**Computed static permittivity and longitudinal speed of sound for crystals that contain lithium**

This table holds static permittivity and longitudinal speed of sound for 8 crystals that contain lithium. The calculations used PBEsol as implemented in VASP.

| crystal | structure | static relative permittivity | longitudinal speed of sound (km/s) |
|---|---|---|---|
| Li8SnO6 | P6_3cm | 9 | 6.590 |
| Li6SeS2 | I4/mmm | 8 | 6.143 |
| Sr3LiAsO6 | R-3c | 13 | 6.056 |
| Li2Se | antifluorite | 8 | 4.933 |
| NaLiGeTeO6 | R3 | 9 | 4.608 |
| LiMg2AlSe4 | I-42m | 7 | 4.366 |
| NaLi3Te2 | Pn-3m | 10 | 3.619 |
| CsLiO | Cmcm | 10 | 2.870 |

Sorted by static permittivity, the crystals show no clear pattern in longitudinal speed of sound. Li8SnO6 has the highest longitudinal speed of sound, at 6.590 km/s. CsLiO has the lowest longitudinal speed of sound, at 2.870 km/s.